### On the ionisation energy, minimum direct gap and electron affinity of sheets that contain bismuth

Calculations with HSE06+D3(BJ) in VASP 6.6.1 gave the ionisation energy, minimum direct gap and electron affinity listed here for 8 sheets that contain bismuth. The structures had been relaxed beforehand with PBE+D3(BJ).

\begin{tabular}{lrrrr}
\hline
crystal & form & ionisation energy (eV) & minimum direct gap (eV) & electron affinity (eV) \\
\hline
BiSbBr6 & 2 layers & 7.25 & 3.2 & 4.098 \\
BiI3 & 2 layers & 6.96 & 3.2 & 3.821 \\
Bi2S3 & parallel, S over S & 6.68 & 1.7 & 5.120 \\
BiSbS3 & 2 layers & 6.07 & 1.1 & 4.998 \\
Bi2Se2S & parallel, Se over Bi & 6.00 & 1.1 & 4.915 \\
Bi3SbTe6 & single layer & 5.58 & 1.6 & 4.238 \\
Bi2Te3 & 3 layers & 5.15 & 0.8 & 4.388 \\
BiSb3Te6 & 2 layers & 4.91 & 0.7 & 4.246 \\
\hline
\end{tabular}

Crystals with a larger minimum direct gap mostly had a higher ionisation energy as well. A counterexample was Bi3SbTe6 compared with BiSbS3. Its minimum direct gap of 1.6 eV exceeded the 1.1 eV of BiSbS3, but its ionisation energy of 5.58 eV was lower than the 6.07 eV of BiSbS3. The mean minimum direct gap was 1.0 eV for the 3 crystals that contain tellurium, against 2.1 eV for the rest.